Table of density of states near the Fermi level, defect formation energy and outward shift of the neighbours for point defects in crystals that contain gallium

Below are the density of states near the Fermi level, defect formation energy and outward shift of the neighbours of 7 point defects in crystals that contain gallium. They were calculated, not measured. The method was PBEsol, and the program was the unnamed code.

```json
[
  {"crystal": "Ga2Ag9Sn", "crystal structure": "P-3m1", "defect": "Sn-on-Ga antisite, cell of 36 atoms", "DOS within 0.4 eV of the Fermi level (states/eV per atom)": 0.3, "defect formation energy (eV)": 0.0, "mean outward shift of neighbours (Å)": 0.050},
  {"crystal": "LaGa3Pd2", "crystal structure": "P6/mmm", "defect": "Ga-on-Pd antisite, cell of 36 atoms", "DOS within 0.4 eV of the Fermi level (states/eV per atom)": 0.4, "defect formation energy (eV)": 1.1, "mean outward shift of neighbours (Å)": 0.049},
  {"crystal": "YGa3Pt", "crystal structure": "I-4m2", "defect": "Pt vacancy, cell of 24 atoms", "DOS within 0.4 eV of the Fermi level (states/eV per atom)": 0.4, "defect formation energy (eV)": 1.9, "mean outward shift of neighbours (Å)": -0.222},
  {"crystal": "GaFe3Ge2", "crystal structure": "P6/mmm", "defect": "Fe vacancy, cell of 35 atoms", "DOS within 0.4 eV of the Fermi level (states/eV per atom)": 0.6, "defect formation energy (eV)": 1.4, "mean outward shift of neighbours (Å)": -0.040},
  {"crystal": "ZrTi2Ga4", "crystal structure": "I4/mmm", "defect": "Ga vacancy, cell of 27 atoms", "DOS within 0.4 eV of the Fermi level (states/eV per atom)": 0.8, "defect formation energy (eV)": 2.7, "mean outward shift of neighbours (Å)": -0.059},
  {"crystal": "Sc6GaTe2", "crystal structure": "P-62m", "defect": "Te-on-Sc antisite (12-fold site), cell of 27 atoms", "DOS within 0.4 eV of the Fermi level (states/eV per atom)": 1.0, "defect formation energy (eV)": 0.1, "mean outward shift of neighbours (Å)": 0.028},
  {"crystal": "Nb3Ga", "crystal structure": "Pm-3n", "defect": "Nb vacancy, cell of 31 atoms", "DOS within 0.4 eV of the Fermi level (states/eV per atom)": 1.1, "defect formation energy (eV)": 2.0, "mean outward shift of neighbours (Å)": 0.002}
]
```

The highest defect formation energy in the table belongs to the Ga vacancy in ZrTi2Ga4, with 2.7 eV. The lowest belongs to the Sn-on-Ga antisite in Ga2Ag9Sn, with 0.0 eV. The outward shift of the neighbours and the defect formation energy tend to move in opposite directions. This holds for most entries. Compare the Ga-on-Pd antisite in LaGa3Pd2 with the Te-on-Sc antisite in Sc6GaTe2. The Ga-on-Pd antisite in LaGa3Pd2 has the larger outward shift of the neighbours of the two, 0.049 Å against 0.028 Å. Its defect formation energy is still higher, 1.1 eV against 0.1 eV. This pair is an exception. Defect charge: neutral. Reference for exchanged atoms: the pure elements.